**Band gaps of crystals of four elements**

Listed below are 10 crystals of four elements with their band gaps, as obtained from r2SCAN calculations in VASP 6.6.1. The geometries are those obtained from an earlier relaxation with PBEsol. Unlike the other columns, the mean atomic mass is determined by the composition alone and does not come from the calculations.

```
crystal      structure  band gap (eV)  mean atomic mass (u)
MnCo2NiPd12     I4/mmm          0.000                    94
Sr2MnBiO6        Fm-3m          0.000                    54
Y2InPdSn4       P4/mmm          0.000                   109
Si3GeSnC3         P3m1          0.000                    39
TiSiSnC           Pmm2          0.000                    52
KLi2CuS2         P-6m2          0.185                    30
Cd2HgSeS2         P3m1          0.433                    95
Mg4GaCuO6         P2/m          0.821                    27
SnPbBr2O          Immm          1.739                   100
Mg6TeSeS4         P3m1          1.790                    40
```

No clear relation between the band gap and the mean atomic mass is seen in this table.

It is not shown by calculations of this type that all of these crystals can be made. Some have so far only been described on paper.